For 6 point defects in crystals that contain selenium, gap between filled and empty levels, outward shift of the neighbours and maximum shift of a host atom were calculated with PBEsol, using the unnamed plane-wave code.

```
crystal    crystal structure                                             defect  gap between filled and empty levels (eV)  mean outward shift of neighbours (Å)  max. shift of a host atom (Å)
InCuSiSe4                I-4                Cu-on-In antisite, cell of 35 atoms                                      0.00                                  −0.2                           0.26
Pb7Se2S5                C2/m         Pb vacancy (site 2 of 4), cell of 27 atoms                                      0.00                                   0.1                           0.16
GaCuSiSe4                I-4                       Si vacancy, cell of 34 atoms                                      1.02                                  −0.5                           0.79
Pb7TeSeS5                R3m          S vacancy (site 2 of 5), cell of 41 atoms                                      0.16                                  −0.1                           0.11
Pb5Te4Se              I4/mmm  Pb-on-Te antisite (site 2 of 2), cell of 30 atoms                                      0.00                                   0.0                           0.21
MgCdSeS                 Pmm2                       Cd vacancy, cell of 31 atoms                                      1.25                                  −0.4                           0.88
```

- Averaged over the 3 crystals that contain lead, the gap between filled and empty levels is 0.05 eV. The remaining crystals average 0.76 eV.
- Where the outward shift of the neighbours is larger, the gap between filled and empty levels is usually smaller.
- The trend fails for the S vacancy in Pb7TeSeS5 against the Cu-on-In antisite in InCuSiSe4. Outward shift of the neighbours: −0.1 Å and −0.2 Å. Gap between filled and empty levels: 0.16 eV and 0.00 eV. So the S vacancy in Pb7TeSeS5 has the larger outward shift of the neighbours, yet its gap between filled and empty levels is larger.